# Computed lattice parameter a and formation energy across crystals of space group Imma that contain oxygen

This page gives calculated lattice parameter a and formation energy for 18 crystals of space group Imma that contain oxygen. The calculations were done in the unnamed plane-wave code at the PBE level.

| crystal | a (Å) | formation energy (eV/atom) |
|---|---|---|
| SrZrO3 | 5.865 | -3.285 |
| MnZnNiO4 | 5.841 | -1.374 |
| MgZnSnO4 | 6.149 | -1.807 |
| SrHfO3 | 5.839 | -3.328 |
| Co2PtO4 | 5.811 | -0.588 |
| YAlO3 | 5.250 | -3.274 |
| Al3O4 | 5.570 | -2.535 |
| La2ZrHfO7 | 7.666 | -3.512 |
| SrRuO3 | 5.566 | -1.783 |
| In2SiGeO7 | 6.750 | -1.835 |
| TiZnNiO4 | 5.962 | -1.897 |
| TaCo2O4 | 5.951 | -1.513 |
| GaInCdO4 | 6.267 | -1.509 |
| ScZnGaO4 | 6.043 | -2.296 |
| ZnCoNiO4 | 5.732 | -1.093 |
| SrSnO3 | 5.785 | -2.192 |
| Co2RuO4 | 5.557 | -0.859 |
| Co2SnO4 | 6.016 | -1.017 |

There is no clear pattern linking the lattice parameter a to the formation energy in this table. Of all crystals in the table, La2ZrHfO7 has the largest lattice parameter a (7.666 Å) and YAlO3 the smallest lattice parameter a (5.250 Å).